VASP 6.6.1 calculations with r2SCAN+rVV10 supplied the lattice parameter a and density of the 11 crystals with the rock-salt structure tabulated below. Mean atomic masses in the table come directly from the formulas, not from the calculations.

| crystal | a (Å) | density (g/cm³) | mean atomic mass (u) |
|---|---|---|---|
| LiF | 3.97 | 2.749 | 13 |
| CrN | 4.18 | 5.990 | 33 |
| HoN | 4.84 | 10.469 | 89 |
| ZnS | 5.05 | 5.029 | 49 |
| SnO | 5.06 | 6.907 | 67 |
| NbP | 5.07 | 6.297 | 62 |
| LiCl | 5.07 | 2.154 | 21 |
| ScP | 5.31 | 3.372 | 38 |
| LiBr | 5.44 | 3.584 | 43 |
| LiI | 5.97 | 4.176 | 67 |
| SrTe | 6.68 | 4.799 | 108 |

A higher density goes, on the whole, with a higher mean atomic mass. Against the trend, CrN combines a higher density than LiI (5.990 g/cm³ versus 4.176 g/cm³) with a lower mean atomic mass (33 u versus 67 u). That LiI is less dense than CrN while having heavier atoms follows from the volumes. Each atom of LiI takes up 26.6 Å³, each atom of CrN 9.1 Å³, and density is the mean atomic mass divided by this volume. In the comparison of NbP with SrTe, too, the tendency does not hold. With 6.297 g/cm³, NbP has the higher density of the two (SrTe: 4.799 g/cm³), yet its mean atomic mass of 62 u is lower than the 108 u found for SrTe. With more room per atom (37.2 Å³ compared with 16.3 Å³ for NbP), SrTe is less dense even though its atoms are heavier. Density is the mean atomic mass divided by the volume per atom, and here the volume wins. The 4 crystals that contain lithium have a mean density of 3.166 g/cm³. The others average 6.123 g/cm³.